For 7 point defects in crystals that contain germanium we calculated gap between filled and empty levels and maximum atomic spin moment with rSCAN, using GPAW, and collected the results in the table. All structures used here come from a prior relaxation with PBE.

```
crystal    crystal structure                                      defect  gap between filled and empty levels (eV)  max. spin moment of an atom (μB)
Hf2GeO6                 C222                                     16.7% N                                       0.9                             0.291
Ge3N4                  I-43d                   C-doped, cell of 28 atoms                                       1.6                             0.269
Si3Ge3N8                  C2   N vacancy (site 1 of 4), cell of 27 atoms                                       0.3                             0.172
GeAsSe                     –  Ge-on-As antisite, sheet, cell of 24 atoms                                       0.7                             0.164
GeI2                       –          I vacancy, sheet, cell of 35 atoms                                       0.6                             0.056
Si5Ge8Sn3                 Cm  Sn vacancy (site 2 of 3), cell of 31 atoms                                       0.0                             0.011
Si3Ge4Sn                 R3m  Ge vacancy (site 8 of 8), cell of 47 atoms                                       0.0                             0.001
```

No crystal here exceeds the maximum atomic spin moment of Hf2GeO6 with 16.7% N, which is 0.291 μB, and none falls below that of the Ge vacancy in Si3Ge4Sn, which is 0.001 μB. In most pairs, the crystal with the larger gap between filled and empty levels also has the larger maximum atomic spin moment.

The tendency does not hold for C-doped Ge3N4 and Hf2GeO6 with 16.7% N. The gap between filled and empty levels of C-doped Ge3N4 is larger, at 1.6 eV against 0.9 eV, but its maximum atomic spin moment is smaller: 0.269 μB against 0.291 μB. A mean maximum atomic spin moment of 0.061 μB holds for the 3 crystals that contain silicon, compared with 0.195 μB for the others.